**Formation energy and density in crystals that contain tin, computed values**

The table lists formation energy and density for 10 crystals that contain tin, all calculated at the r2SCAN level with VASP 6.6.1.

\begin{tabular}{lrrr}
\hline
crystal & structure & formation energy (eV/atom) & density (g/cm³) \\
\hline
SnGeSiC & Pmm2 & 0.44 & 5.3 \\
Fe2SnPb3 & Fmm2 & 0.25 & 10.6 \\
Si3Ge5Sn4 & Cm & 0.09 & 4.9 \\
CdAg2Sn & Pm & 0.06 & 9.2 \\
SrSn6N8 & Imm2 & 0.04 & 5.4 \\
Cu3Sn & P6\_3/mmc & 0.03 & 9.1 \\
CaCu2Sn2 & Cmcm & -0.30 & 6.3 \\
Pt2WSnS8 & C2/m & -0.42 & 6.1 \\
MgSnS3 & Cm & -0.83 & 3.6 \\
Mg2ZnSnO4 & Cmmm & -1.89 & 5.4 \\
\hline
\end{tabular}

The density ranges from 3.6 g/cm³ for MgSnS3 to 10.6 g/cm³ for Fe2SnPb3. Here the density gives no useful hint about the formation energy. Compare SnGeSiC and Mg2ZnSnO4. Their densities almost match (5.3 g/cm³, 5.4 g/cm³), while their formation energies differ clearly (0.44 eV/atom, -1.89 eV/atom).